This table holds change in volume per atom and distance to the site's neighbours for 12 chlorine-doped crystals. The values come from PBE calculations run in VASP 6.6.1.

| crystal | crystal structure | defect | change in volume (%) | mean distance to neighbours (Å) |
|---|---|---|---|---|
| SnO2 | P4_2/mnm | Cl-doped, cell of 24 atoms | 6.6 | 2.498 |
| TaWMoN3 | P3m1 | Cl-doped, cell of 24 atoms | 5.4 | 2.442 |
| RhO2 | P4_2/mnm | Cl-doped, cell of 24 atoms | 4.3 | 2.210 |
| NbVCN | R3m | Cl-doped, cell of 28 atoms | 4.0 | 2.510 |
| SrCu2O2 | I4_1/amd | Cl-doped, cell of 30 atoms | 3.8 | 2.447 |
| GaCuTeS | I2_12_12_1 | Cl-doped, cell of 32 atoms | 3.6 | 2.892 |
| TaNb2CN2 | P3m1 | Cl-doped, cell of 24 atoms | 3.0 | 2.377 |
| HfC | rock salt | Cl-doped, cell of 32 atoms | 2.5 | 2.512 |
| AgBiS | Pnma | Cl-doped, cell of 24 atoms | 1.7 | 3.111 |
| Se | P3_121 | Cl-doped, −0.8% biaxial strain in the (0001) plane, cell of 27 atoms | 1.5 | 2.637 |
| Pd3PtTe4Se4 | P3m1 | Cl-doped, cell of 36 atoms | 0.7 | 2.717 |
| Mg2Cd3Te5 | R3m | Cl-doped, cell of 30 atoms | 0.4 | 2.876 |

The largest change in volume per atom in the table belongs to Cl-doped SnO2, at 6.6 %. At the other end is Cl-doped Mg2Cd3Te5, with 0.4 %. The distance to the site's neighbours and the change in volume per atom tend to move in opposite directions: a larger distance to the site's neighbours usually comes with a smaller change in volume per atom. An exception appears with Cl-doped SnO2 (distance to the site's neighbours 2.498 Å, change in volume per atom 6.6 %) and Cl-doped TaNb2CN2 (distance to the site's neighbours 2.377 Å, change in volume per atom 3.0 %): the crystal with the larger distance to the site's neighbours, Cl-doped SnO2, has the larger change in volume per atom. Another case that does not fit is Cl-doped GaCuTeS compared with Cl-doped Se. With 2.892 Å, Cl-doped GaCuTeS has a larger distance to the site's neighbours than Cl-doped Se with 2.637 Å, and still the change in volume per atom of Cl-doped GaCuTeS (3.6 %) is larger than that of Cl-doped Se (1.5 %). A close match in distance to the site's neighbours does not mean a close change in volume per atom: Cl-doped SnO2 (2.498 Å, 6.6 %) and Cl-doped NbVCN (2.510 Å, 4.0 %) show this. For the 3 crystals that contain oxygen, the mean change in volume per atom is 4.9 %. For all other crystals it is 2.5 %.